## Computed heat capacity at 300 K, refractive index and entropy at 298 K for crystals that contain lithium

This table brings together 12 crystals that contain lithium and their heat capacity at 300 K, refractive index and entropy at 298 K. The numbers come from PBEsol calculations run in VASP 6.6.1.

| crystal | isobaric heat capacity at 300 K (J/(K·mol of atoms)) | long-wavelength refractive index | entropy at 298 K (J/(K·mol of atoms)) |
|---|---|---|---|
| NaLi5Sb2 (P3m1) | 23 | 2.886 | 29.8 |
| Li3As (P6_3/mmc) | 22 | 2.756 | 23.9 |
| LiMgP (half-Heusler) | 22 | 2.649 | 21.6 |
| Na2LiRh3O6 (C2/m) | 20 | 2.634 | 18.0 |
| Li2Te (antifluorite) | 23 | 2.253 | 29.6 |
| NaLi3Te2 (Pn-3m) | 24 | 2.196 | 33.8 |
| CsLiSe (P4/nmm) | 24 | 2.145 | 40.1 |
| Li2HgI4 (P-42m) | 24 | 2.129 | 48.7 |
| K2Li2SeS (Imma) | 24 | 1.984 | 31.6 |
| LiLuO2 (I4_1/amd) | 21 | 1.943 | 22.7 |
| LiI (zinc blende) | 23 | 1.814 | 41.1 |
| Li2O (antifluorite) | 18 | 1.719 | 12.1 |

The refractive index ranges from 1.719 for Li2O up to 2.886 for NaLi5Sb2. In this table, the refractive index and the entropy at 298 K show no clear relation to each other. Taking the 3 crystals that contain sodium on their own, their refractive index averages 2.572. For the remaining crystals the mean is 2.155.